Point defects in crystals that contain selenium: change in volume per atom and distance to the site's neighbours

Here you will find 6 point defects in crystals that contain selenium, each with its change in volume per atom and distance to the site's neighbours as calculated in VASP at the rev-vdW-DF2 level.

| crystal | crystal structure | defect | change in volume (%) | mean distance to neighbours (Å) |
|---|---|---|---|---|
| Pt3SeS5 | P3m1 | 8.33% Fe | −1.896 | 2.30 |
| SiSe2 | Ibam | 8.33% Al, +1% biaxial strain in the (100) plane | −1.078 | 2.41 |
| VSnSe2S2 | P-3m1 | Al-doped, cell of 24 atoms | −4.974 | 2.43 |
| TaMoSeS3 | P3m1 | 8.33% As | 0.524 | 2.62 |
| HfTaSe4 | P-3m1 | Nb-doped, cell of 24 atoms | −0.025 | 2.64 |
| ZrWTe2Se2 | P3m1 | V-doped, cell of 24 atoms | −2.169 | 2.66 |

Knowing the change in volume per atom of a crystal in this table tells you little about its distance to the site's neighbours.